I calculated the elastic constant C12, elastic constant C44 and mean nearest-neighbour distance of 11 crystals of two elements with PET-OMat-S in UPET 0.3.1, and the table below lists the results.

| crystal | structure | C12 (GPa) | C44 (GPa) | mean nearest-neighbour distance (Å) |
|---|---|---|---|---|
| PdPt3 | Cu3Au type | 211 | 67 | 2.80 |
| ScRu | CsCl type | 98 | 37 | 2.78 |
| MnPd3 | Cu3Au type | 124 | 81 | 2.77 |
| NiMo | R-3m | 233 | 68 | 2.67 |
| NiIr5 | P-6m2 | 208 | 76 | 2.66 |
| TiAs | NiAs type | 61 | 106 | 2.61 |
| Ni2Cu5 | R-3m | 115 | 51 | 2.52 |
| MnNi2 | I4/mmm | 51 | 97 | 2.50 |
| MnCo6 | P-3m1 | 36 | 89 | 2.45 |
| ZrN | rock salt | 116 | 101 | 2.30 |
| NbO | Pm-3m | 123 | 99 | 2.13 |

As a rough rule, a higher elastic constant C44 comes with a smaller mean nearest-neighbour distance in these crystals. One exception is MnPd3: its elastic constant C44 is higher than that of Ni2Cu5 (81 GPa against 51 GPa), yet its mean nearest-neighbour distance is larger (2.77 Å against 2.52 Å). Of all rows, PdPt3 shows the largest mean nearest-neighbour distance, at 2.80 Å. The smallest mean nearest-neighbour distance belongs to NbO, at 2.13 Å.